Crystals that contain lead compared by density, volume per atom and band gap

For 10 crystals that contain lead, the following table gives the density, volume per atom and band gap as calculated with TPSS in VASP 6.6.1. The mean atomic mass is included for reference and follows from the formula alone.

| crystal | structure | density (g/cm³) | volume per atom (Å³) | band gap (eV) | mean atomic mass (u) |
|---|---|---|---|---|---|
| Mg4GePb | P4/mmm | 4.33 | 24.1 | 0.00 | 62.8 |
| Ca2TiPbO6 | P4/mmm | 5.30 | 13.5 | 0.59 | 43.1 |
| Ca2ZrPbO6 | P4/mmm | 5.39 | 14.6 | 1.03 | 47.5 |
| Ca2HfPbO6 | P4/mmm | 6.47 | 14.4 | 1.00 | 56.2 |
| ZrTiPb2O6 | Fm-3m | 8.08 | 13.4 | 2.42 | 64.9 |
| GePb3C2 | P6_3mc | 8.41 | 23.6 | 0.00 | 119.7 |
| MgPb2TeO6 | Fm-3m | 8.64 | 12.7 | 2.63 | 66.2 |
| Pb6O | P-31c | 11.05 | 27.0 | 0.00 | 179.9 |
| Ni3PtSiPb | P3m1 | 11.78 | 14.2 | 0.00 | 101.1 |
| IrPb | P6/mmm | 15.33 | 21.6 | 0.00 | 199.7 |

Of all the crystals in the table, Pb6O has the largest volume per atom at 27.0 Å³, while MgPb2TeO6 has the smallest volume per atom at 12.7 Å³. A larger band gap mostly goes with a smaller volume per atom in this table, although the trend is not strict.

Not all crystals follow this pattern. The band gap is larger for Ca2ZrPbO6 (1.03 eV) than for Ca2TiPbO6 (0.59 eV), whereas the volume per atom of Ca2ZrPbO6 (14.6 Å³) is larger than that of Ca2TiPbO6 (13.5 Å³). Swapping one element for the next heavier one in its group does not change the volume per atom consistently, as this series shows: Ca2TiPbO6 13.5 Å³, Ca2ZrPbO6 14.6 Å³, Ca2HfPbO6 14.4 Å³.